Calculated with optB88-vdW in SIESTA 5.4.2, the density, band gap and volume per atom of 12 crystals that contain iodine are summarized in the following table. Only the mean atomic mass is derived from the formula, not from the calculations.

| crystal | structure | mean atomic mass (u) | density (g/cm³) | band gap (eV) | volume per atom (Å³) |
|---|---|---|---|---|---|
| RbPbI2Br | Pmmm | 125.3 | 4.7 | 2.144 | 44.2 |
| KI | rock salt | 83.0 | 3.2 | 4.127 | 42.5 |
| SbTeI | P2_1/c | 125.4 | 5.4 | 0.872 | 38.7 |
| Ge3SnI8 | P3m1 | 112.6 | 4.9 | 1.754 | 37.8 |
| InTeI | P2_1/c | 123.1 | 5.5 | 0.842 | 37.0 |
| LiI | wurtzite | 66.9 | 3.3 | 4.576 | 33.5 |
| AuTe2I | Pmma | 144.8 | 7.7 | 0.000 | 31.3 |
| CrPI | P-6m2 | 70.0 | 4.5 | 0.000 | 25.6 |
| AuP2I | Pmma | 96.5 | 6.4 | 0.000 | 24.8 |
| ZrTiI2N2 | Pmm2 | 70.2 | 5.1 | 0.442 | 23.0 |
| Ni2SI2O | Pmm2 | 69.9 | 5.5 | 0.000 | 21.0 |
| ScV2IN2 | P-6m2 | 50.3 | 5.8 | 0.000 | 14.4 |

There is a clear tendency for the band gap to be larger in crystals whose volume per atom is larger. Exceptions do occur. SbTeI has a larger volume per atom than LiI (38.7 Å³ against 33.5 Å³), yet its band gap is smaller (0.872 eV against 4.576 eV).

Not all of these crystals are necessarily accessible, since calculations of this kind do not address whether they can be made, and some exist only on paper.